Using UPET 0.3.1 with PET-OMat-S+D3(BJ), the density and volume per atom of 7 crystals that contain oxygen were calculated, and they are listed in the following table. The mean atomic mass in the table is not a calculated result but follows directly from the formula.

| crystal | density (g/cm³) | volume per atom (Å³) | mean atomic mass (u) |
|---|---|---|---|
| ZrHf3O8 (C222) | 7.42 | 14.074 | 62.89 |
| CaZn2CdO4 (Amm2) | 4.78 | 15.084 | 43.41 |
| Bi2SeO2 (I4/mmm) | 9.57 | 18.353 | 105.79 |
| TiO2 (P4_2/mnm) | 4.21 | 10.506 | 26.62 |
| Mg2CdO3 (Immm) | 5.36 | 10.802 | 34.84 |
| LiLaSb2O7 (I-4m2) | 5.53 | 13.682 | 45.58 |
| HfTiO4 (Pmma) | 6.31 | 12.740 | 48.39 |

Crystals with a higher mean atomic mass mostly have a larger volume per atom as well. An exception is HfTiO4, whose mean atomic mass of 48.39 u is higher than that of CaZn2CdO4 (43.41 u), while its volume per atom, 12.740 Å³, is smaller than that of CaZn2CdO4, 15.084 Å³.